Crystals of space group R3m: density and elastic constant C44

The table lists the density and elastic constant C44 of 11 crystals of space group R3m. The values were calculated with GFN1-xTB in tblite 0.8.0. The mean atomic mass was not computed in the calculations. It is derived from the formula.

| crystal | density (g/cm³) | C44 (GPa) | mean atomic mass (u) |
|---|---|---|---|
| SiGeSn3 | 5.220 | 18 | 91 |
| AlGa4As4N | 4.841 | 25 | 62 |
| Al4GaAs5 | 4.142 | 25 | 55 |
| Si7GeSn2 | 3.499 | 25 | 51 |
| Al3GaIn3P7 | 3.576 | 26 | 51 |
| AlIn2As2P5 | 4.244 | 27 | 56 |
| Al4Ga3As3P4 | 3.582 | 30 | 48 |
| Ga2AsP | 4.398 | 30 | 61 |
| GaB4P2N3 | 3.724 | 109 | 22 |
| Si2PbN4 | 7.032 | 113 | 46 |
| B4P3N | 2.972 | 133 | 19 |

- B4P3N has the highest elastic constant C44 in the table (133 GPa). The lowest belongs to SiGeSn3 (18 GPa).
- The table shows a tendency. The higher the mean atomic mass, the lower the elastic constant C44, in most cases.
- Ga2AsP goes against this tendency when set beside Si7GeSn2. Its mean atomic mass is higher (61 u against 51 u). Its elastic constant C44 is higher (30 GPa against 25 GPa).
- The 4 crystals that contain nitrogen have a mean elastic constant C44 of 95 GPa. The others have a mean of 26 GPa.